Formation energy and bulk modulus computed for crystals that contain lanthanum

For 10 crystals that contain lanthanum, formation energy and bulk modulus were calculated with MACE-MPA-0 using MACE and are tabulated below.

```
crystal,structure,formation energy (eV/atom),bulk modulus (GPa)
LaAuS2,Pnnm,-1.416,45.66
La4As3N,Pm-3m,-1.284,68.43
CaLa2ZrO6,P2_1/c,-3.517,126.88
La2Al8Ru,P4/mmm,-0.400,79.92
LaCdPO,R-3m,-1.884,93.63
LaTaSi2O8,I-4,-2.998,178.99
LaGd3O6,Pm,-3.585,116.37
LaRu2BiO6,R3,-1.675,134.98
La4Mn2FeCoSn4,I-42m,-0.393,51.51
La3In,Cu3Au type,-0.310,36.55
```

On the whole, the bulk modulus is lower where the formation energy is higher. Compared with LaAuS2, La2Al8Ru has the higher formation energy (-0.400 eV/atom against -1.416 eV/atom), yet its bulk modulus of 79.92 GPa is higher than the 45.66 GPa of LaAuS2. The 5 crystals that contain oxygen have a mean formation energy of -2.732 eV/atom, the others one of -0.761 eV/atom. The formation energy ranges from -3.585 eV/atom for LaGd3O6 to -0.310 eV/atom for La3In.